Net spin moments per atom of crystals that contain manganese, calculated values

For this sheet I ran r2SCAN calculations in VASP on 10 crystals that contain manganese. The table gives the resulting net spin moments per atom. I did not relax the structures again, as this had been done beforehand with PBE. The column of mean atomic mass needs no calculation, since the formula determines it.

<table>
<tr><th>crystal</th><th>structure</th><th>mean atomic mass (u)</th><th>net moment per atom (μB)</th></tr>
<tr><td>MnO</td><td>R-3m</td><td>35</td><td>0.000</td></tr>
<tr><td>V2MnO6</td><td>C2/m</td><td>28</td><td>0.556</td></tr>
<tr><td>BaSrMn2O6</td><td>P-6m2</td><td>43</td><td>0.600</td></tr>
<tr><td>BaMn2CdO6</td><td>P-6m2</td><td>46</td><td>0.600</td></tr>
<tr><td>MnMoO4</td><td>Cmmm</td><td>36</td><td>0.724</td></tr>
<tr><td>K3Mn2Cl7</td><td>I4/mmm</td><td>40</td><td>0.833</td></tr>
<tr><td>Mn3Co4WP4</td><td>Pm</td><td>59</td><td>0.910</td></tr>
<tr><td>YMn6Si3Ge2Sn</td><td>P-6m2</td><td>59</td><td>0.977</td></tr>
<tr><td>MnNi3Pt3Ru</td><td>P4mm</td><td>115</td><td>1.201</td></tr>
<tr><td>Mn3GaP</td><td>Pm-3m</td><td>53</td><td>2.243</td></tr>
</table>

Among these crystals, the net spin moment per atom of Mn3GaP is largest, at 2.243 μB, while that of MnO is smallest, at 0.000 μB. Crystals with a larger net spin moment per atom mostly have a higher mean atomic mass as well. One counterexample is K3Mn2Cl7 compared with BaMn2CdO6. Its net spin moment per atom is larger (0.833 μB versus 0.600 μB), while its mean atomic mass is lower (40 u versus 46 u). Split into two groups, the table gives a mean net spin moment per atom of 0.496 μB for the 5 crystals that contain oxygen and 1.233 μB for all others.